**Mean nearest-neighbour distance and net spin moment per atom for a set of crystals that contain gadolinium**

Below are 20 crystals that contain gadolinium with their mean nearest-neighbour distance and net spin moment per atom, as calculated using the unnamed code with PBEsol.

```
crystal	mean nearest-neighbour distance (Å)	net moment per atom (μB)
SmGd (NiAs type)	3.578	7.0
GdZnTl (P6_3/mmc)	2.879	2.5
GdPtSb (half-Heusler)	2.845	2.3
GdP (rock salt)	2.826	3.5
GdYGe2 (Amm2)	2.803	1.8
GdNiSb (half-Heusler)	2.731	2.3
ThGd2Fe9 (R3m)	2.545	2.5
GdPt2Si2 (I4/mmm)	2.540	1.4
Gd2C (R-3m)	2.468	5.1
GdNi5 (P6/mmm)	2.462	1.4
GdCoNi4 (Cmmm)	2.451	1.6
GdCo4Ni (Cmmm)	2.447	2.1
La3Gd3Ga2O10 (Fmm2)	2.155	1.2
LaGdCuO4 (Cmcm)	2.139	1.0
Gd2CuO4 (I4/mmm)	2.116	2.0
GdYCuO4 (Cmcm)	2.099	1.0
Gd3GaO6 (R3)	2.096	2.1
Gd2TiCoO6 (Fm-3m)	2.037	1.4
Gd2Ti2O7 (Fd-3m)	2.022	1.3
GdGa3O6 (R3)	1.970	0.7
```

Mean nearest-neighbour distance and net spin moment per atom tend to rise together here, with some exceptions. One exception: GdPt2Si2 has the larger mean nearest-neighbour distance (2.540 Å against 2.096 Å for Gd3GaO6), yet its net spin moment per atom (1.4 μB) is smaller than that of Gd3GaO6 (2.1 μB).